Below are density of states near the Fermi level and defect formation energy for 8 point defects in crystals that contain nitrogen. The values come from PBEsol calculations run in GPAW 26.7.0.

| crystal | crystal structure | defect | DOS within 0.4 eV of the Fermi level (states/eV per atom) | defect formation energy (eV) |
|---|---|---|---|---|
| TaNb2N3 | P-62m | Ta vacancy, cell of 35 atoms | 0.216 | 3.879 |
| TaNb3N4 | Cm | N vacancy (next to 4 Nb and 2 Ta), cell of 23 atoms | 0.273 | 4.797 |
| TaNbN2 | Pmm2 | Nb vacancy (site 1 of 2), cell of 23 atoms | 0.293 | 4.159 |
| ZrHfTiN3 | Imm2 | Zr vacancy, cell of 29 atoms | 0.310 | 3.142 |
| ZrTi2N3 | I4/mmm | Zr vacancy, cell of 29 atoms | 0.338 | 3.719 |
| Hf2Ti6CN7 | I4/mmm | N vacancy (site 1 of 3), cell of 31 atoms | 0.380 | 3.161 |
| ZrTiN2 | R-3m | Ti-on-Zr antisite, cell of 28 atoms | 0.406 | 0.198 |
| VMo3N4 | P-3m1 | Mo-on-V antisite, cell of 32 atoms | 0.412 | 1.365 |

Density of states near the Fermi level and defect formation energy tend to move in opposite directions. A higher density of states near the Fermi level usually comes with a lower defect formation energy. Against the trend, the N vacancy in TaNb3N4 has a higher density of states near the Fermi level than the Ta vacancy in TaNb2N3, 0.273 states/eV per atom against 0.216 states/eV per atom, and a defect formation energy that is higher, 4.797 eV against 3.879 eV.

Of the crystals listed, 3 contain niobium. For them the density of states near the Fermi level averages 0.261 states/eV per atom. The remaining crystals average 0.369 states/eV per atom. 0.412 states/eV per atom for the Mo-on-V antisite in VMo3N4 is the highest density of states near the Fermi level listed. The lowest is 0.216 states/eV per atom, for the Ta vacancy in TaNb2N3. All defects here are neutral, and atoms are exchanged with the pure elements.